Calculations with PBEsol in Quantum ESPRESSO provided the band gaps of 12 crystals of space group R3 that contain germanium, which are summarized in the table below. The geometries were taken from an earlier relaxation with PBE. The mean atomic mass requires no calculation of the crystal. It is obtained from the formula alone. These calculations say nothing about whether all of the crystals can be made, and some of them have so far been described only on paper.

```
crystal,mean atomic mass (u),band gap (eV)
Al2CdGeO6,33.5,2.5
Mg2HfGeO6,39.6,3.7
Zn2GeSnO6,41.8,1.1
MgGeSn2O6,43.0,1.9
Ni4Si3Ge,49.0,0.0
Co4Si3Ge,49.1,0.0
Cd2GeSnO6,51.2,0.5
HfZnCdGeO6,52.5,2.3
Co3RuSi3Ge,54.3,0.0
Ru4Si3Ge,70.1,0.2
Pd4Si3Ge,72.8,0.0
Ta3Co3RuGe,111.7,0.0
```

The band gap and the mean atomic mass tend to move in opposite directions: a larger band gap usually comes with a lower mean atomic mass. Not every pair follows the rule. For HfZnCdGeO6 the band gap is 2.3 eV and for Ni4Si3Ge it is 0.0 eV, yet the mean atomic mass of HfZnCdGeO6 (52.5 u) is higher than that of Ni4Si3Ge (49.0 u).